# Calculated mean nearest-neighbour distance and surface energy of films with (10-10) faces

MACE-MPA-0+D3(BJ) calculations in MACE gave the mean nearest-neighbour distance and surface energy listed here for 12 films with (10-10) faces.

```
crystal,crystal structure,film,mean nearest-neighbour distance (Å),surface energy (J/m²)
BaNaP(10-10),P-62m,13.6 Å,3.009,0.802
Al3In3Sb2AsP3(10-10),P31m,12.6 Å,2.478,0.436
GeS2(10-10),P3_221,11.5 Å,2.228,0.207
YAuO2(10-10),P6_3/mmc,12.2 Å,2.084,1.029
ScInO3(10-10),P6_3/mmc,9.0 Å,2.075,1.363
RhAgO2(10-10),P6_3/mmc,13.2 Å,2.046,1.179
Sn3N4(10-10),P6_3/m,7.6 Å,2.030,1.328
MgZnO2(10-10),R-3m,3.5 Å,1.998,1.812
AlInO3(10-10),P6_3/mmc,5.6 Å,1.903,1.079
ScAl2Ga3N6(10-10),P31m,4.8 Å,1.862,2.231
GaN(10-10),wurtzite,5.5 Å,1.853,1.778
SiO2(10-10),P3_121,5.7 Å,1.591,2.024
```

The mean nearest-neighbour distance mostly falls as the surface energy rises: a higher surface energy tends to come with a smaller mean nearest-neighbour distance. Compare ScInO3(10-10) and AlInO3(10-10): the surface energy is 1.363 J/m² against 1.079 J/m², so higher for ScInO3(10-10), but the mean nearest-neighbour distance of ScInO3(10-10), 2.075 Å, is larger than the 1.903 Å of AlInO3(10-10). At the extremes of mean nearest-neighbour distance stand BaNaP(10-10) with 3.009 Å and SiO2(10-10) with 1.591 Å.